Below are band gap and ionisation energy of 16 films with (110) faces that contain oxygen. All values come from HSE06 calculations in VASP. The calculations use structures relaxed with PBEsol.

| crystal | crystal structure | film | band gap (eV) | ionisation energy (eV) |
|---|---|---|---|---|
| TiSiO4(110) | Imm2 | 4.9 Å | 1.71 | 7.03 |
| LuVO4(110) | I4_1/amd | 7.4 Å | 4.15 | 8.69 |
| Sc2Si2O7(110) | C2/m | 15.2 Å | 6.13 | 8.38 |
| Th5Si5Se4O16(110) | – | 13 Å, Se at the surface | 2.66 | 5.93 |
| ZnO(110) | rock salt | 9.1 Å | 1.56 | 6.14 |
| Ta2O5(110) | Cmmm | 11.1 Å | 3.85 | 7.59 |
| SiO2(110) | – | 11 Å, O at the surface | 5.46 | 9.38 |
| HfTiO4(110) | I4_1md | 9.4 Å | 4.64 | 8.68 |
| Ba2YNbO6(110) | – | 9 Å, O at the surface | 3.55 | 6.25 |
| KTi2AlO6(110) | Amm2 | 4.3 Å | 4.86 | 7.39 |
| MoSnO4(110) | I4_1md | 4.7 Å | 3.78 | 7.30 |
| Zn2SeO(110) | – | 8 Å, O at the surface | 1.63 | 6.00 |
| SiGeO4(110) | I4_1md | 8.6 Å | 4.96 | 9.81 |
| ThSiO4(110) | – | 13 Å, O at the surface | 5.92 | 8.14 |
| BiVO4(110) | I4_1/amd | 10.3 Å | 3.74 | 8.52 |
| Lu2Si2O7(110) | C2/m | 15.9 Å | 5.80 | 7.84 |

In most cases, the ionisation energy increases as the band gap does. An exception: the band gap of KTi2AlO6(110) is larger than that of BiVO4(110) (4.86 eV against 3.74 eV), whereas its ionisation energy is lower (7.39 eV against 8.52 eV). Lu2Si2O7(110) is a further exception: its band gap is larger than that of LuVO4(110) (5.80 eV against 4.15 eV), yet its ionisation energy is lower (7.84 eV against 8.69 eV). The band gap is largest for Sc2Si2O7(110), at 6.13 eV, and smallest for ZnO(110), at 1.56 eV.